Properties of crystals of two elements: band gaps

Calculations with mBJ in VASP 6.6.1 supplied the band gaps shown below for 9 crystals of two elements. The calculations start from structures relaxed beforehand with r2SCAN. Mean atomic masses are derived from the formulae, not from the calculations.

```
crystal            band gap (eV)  mean atomic mass (u)
Y2O3 (P-3m1)                 5.5                  45.2
ZrO2 (P2_1/c)                4.6                  41.1
Ga2O3 (Cmcm)                 3.6                  37.5
SnO2 (Pbcn)                  2.9                  50.2
Mg3As2 (P4_2/nmc)            2.0                  44.6
Zn3P2 (P4_2/nmc)             1.3                  51.6
SiGe5 (Imm2)                 1.0                  65.2
AlAs (Pa-3)                  1.0                  51.0
AuO (P2_1/c)                 0.4                 106.5
```

At one end of the range stands Y2O3, with a band gap of 5.5 eV. At the other stands AuO, with 0.4 eV. A larger band gap generally goes with a lower mean atomic mass in this table, with some exceptions. One exception is Y2O3: its band gap of 5.5 eV is larger than the 3.6 eV of Ga2O3, but its mean atomic mass, 45.2 u, is higher than that of Ga2O3, 37.5 u. Averaged over the 5 crystals that contain oxygen, the band gap is 3.4 eV. The remaining crystals average 1.3 eV.